### Point defects in crystals that contain oxygen: gap between filled and empty levels and maximum shift of a host atom

We start with a table of 15 point defects in crystals that contain oxygen. Its columns show the gap between filled and empty levels and maximum shift of a host atom, each calculated with Quantum ESPRESSO at the LDA level.

```
crystal    crystal structure                                                                              defect  gap between filled and empty levels (eV)  max. shift of a host atom (Å)
La2Si3O9              P6_3/m                                                    O interstitial, cell of 29 atoms                                     4.301                          1.102
Si2CO6                    C2                                                    H interstitial, cell of 37 atoms                                     1.255                          0.927
AlGaIn2O6              P-6m2                                                   Al interstitial, cell of 31 atoms                                     0.000                          0.791
Si3GeO8                   C2                                          Si vacancy (site 2 of 2), cell of 23 atoms                                     0.933                          0.578
Na3ClO                 Pm-3m                                                   Li interstitial, cell of 36 atoms                                     0.000                          0.575
SiO2                P4_12_12                                                    F interstitial, cell of 25 atoms                                     0.266                          0.542
Mg3Zn5O8                Amm2                                           O vacancy (site 5 of 5), cell of 31 atoms                                     1.925                          0.264
TiO2                    Pbcn                                                         O vacancy, cell of 23 atoms                                     0.117                          0.251
ZnCdO2                 P-4m2                                                 Zn-on-Cd antisite, cell of 32 atoms                                     0.000                          0.184
WO3                   P4/nmm  O vacancy (next to 2 W), −0.8% biaxial strain in the (001) plane, cell of 31 atoms                                     0.000                          0.182
NaLiNb2O6                 R3                                                        Li vacancy, cell of 39 atoms                                     0.000                          0.149
MgGaInO4                 R3m                                                 In-on-Ga antisite, cell of 28 atoms                                     2.137                          0.127
K3TaSb2O9              P-3m1                                          O vacancy (next to 2 Sb), cell of 29 atoms                                     0.025                          0.099
MgZnO2                  R-3m                                                 Mg-on-Zn antisite, cell of 28 atoms                                     3.050                          0.023
ZrHfO4                    Pc                                                 Hf-on-Zr antisite, cell of 24 atoms                                     3.821                          0.013
```

In this table, the maximum shift of a host atom and the gap between filled and empty levels show no clear relation to each other. Averaged over the 3 crystals that contain magnesium, the gap between filled and empty levels is 2.371 eV, compared with 0.893 eV for the remaining crystals.